## Computed longitudinal speed of sound, lattice parameter c, transverse speed of sound and refractive index of crystals of space group P31m that contain selenium

The table lists 8 crystals of space group P31m that contain selenium. For each, the longitudinal speed of sound, lattice parameter c, transverse speed of sound and refractive index come from PBEsol calculations run in VASP.

| crystal | longitudinal speed of sound (km/s) | c (Å) | transverse speed of sound (km/s) | long-wavelength refractive index |
|---|---|---|---|---|
| Mg6SeS5 | 5.86 | 6.4755 | 2.7 | 2.06 |
| Zn6Se5S | 4.50 | 6.4822 | 2.4 | 2.65 |
| Mg3Zn2CdSe3S3 | 4.70 | 6.5561 | 2.2 | 2.36 |
| Mg3ZnCd2Se3S3 | 4.49 | 6.6395 | 2.1 | 2.36 |
| Mg3Zn2CdSe6 | 4.21 | 6.7606 | 2.0 | 2.45 |
| Mg3Zn3TeSe5 | 4.21 | 6.7830 | 2.0 | 2.49 |
| Mg6TeSe5 | 4.35 | 6.8792 | 2.0 | 2.22 |
| Mg6Te5Se | 3.79 | 7.3035 | 1.8 | 2.34 |

For this set, the longitudinal speed of sound and the refractive index appear unrelated. The 5 crystals that contain zinc have a mean refractive index of 2.46. For the others the mean is 2.21. Zn6Se5S has the highest refractive index in the table (2.65). The lowest refractive index belongs to Mg6SeS5 (2.06).